Data set: germanium-doped crystals and their substitution energy and change in volume per atom

The substitution energy and change in volume per atom of 9 germanium-doped crystals are given below. These values come from calculations with r2SCAN in VASP 6.6.1.

```
crystal	crystal structure	defect	substitution energy (eV)	change in volume (%)
GaIn3Br3	Pm-3m	Ge-doped, cell of 28 atoms	-0.168	-0.762
SrAuSi3	I4mm	Ge-doped, cell of 25 atoms	0.045	0.873
PdSbS	P2_13	Ge-doped, cell of 24 atoms	0.146	-1.737
Si5SnC6	Cm	Ge-doped, cell of 36 atoms	1.137	0.740
TiTaAl12Mo2	I4/mmm	Ge-doped, cell of 32 atoms	1.252	0.333
CaCuP	P6_3/mmc	Ge-doped, cell of 24 atoms	1.471	1.529
Al2In4SbAs5	Cm	Ge-doped, cell of 24 atoms	1.668	1.219
ZnO	zinc blende	Ge-doped, cell of 32 atoms	2.093	1.610
RbMgBO3	P6_3/mmc	Ge-doped, cell of 36 atoms	4.012	5.300
```

Compare any two crystals in the table. In most cases, the one with the higher substitution energy also has the larger change in volume per atom. Ge-doped TiTaAl12Mo2 and Ge-doped SrAuSi3 run against this tendency. Although Ge-doped TiTaAl12Mo2 has the higher substitution energy (1.252 eV, compared with 0.045 eV for Ge-doped SrAuSi3), its change in volume per atom of 0.333 % is smaller than the 0.873 % of Ge-doped SrAuSi3. For Ge-doped RbMgBO3 the change in volume per atom is 5.300 %, the largest value in the table. For Ge-doped PdSbS it is −1.737 %, the smallest value.

The defects are neutral. Their energies are for atoms exchanged with the pure elements.